### Overview of electron affinity and band gap for single layers

For 14 single layers we calculated the electron affinity and band gap with LDA in GPAW 26.7.0, and the results are in the table below. These calculations start from structures that had already been relaxed with r2SCAN+rVV10.

| crystal | electron affinity (eV) | band gap (eV) |
|---|---|---|
| NiBr2 | 5.6 | 0.4 |
| CrCl3 | 5.1 | 1.5 |
| CoSbS3 | 5.1 | 0.3 |
| PdS2 | 4.7 | 1.1 |
| PbBr2 | 4.6 | 2.6 |
| WTe2 | 3.9 | 1.1 |
| CdI2 | 3.9 | 2.5 |
| GeO | 3.8 | 2.0 |
| ZrI2 | 3.7 | 0.4 |
| AlGa2N3 | 3.0 | 2.7 |
| TlF | 2.7 | 3.4 |
| PbO | 2.5 | 2.6 |
| CdH2O2 | 2.4 | 2.2 |
| SnPHO3 | 2.2 | 4.0 |

NiBr2 comes out with the largest electron affinity, at 5.6 eV, while SnPHO3 has the smallest electron affinity, at 2.2 eV. On the whole, the electron affinity and the band gap move in opposite directions: a larger electron affinity tends to come with a smaller band gap. The trend breaks for PbBr2 and ZrI2. PbBr2 has an electron affinity of 4.6 eV and ZrI2 one of 3.7 eV, yet the band gap is 2.6 eV for PbBr2 and 0.4 eV for ZrI2, so larger for PbBr2. Averaged over the 4 crystals that contain oxygen, the electron affinity is 2.7 eV. For the rest it is 4.2 eV.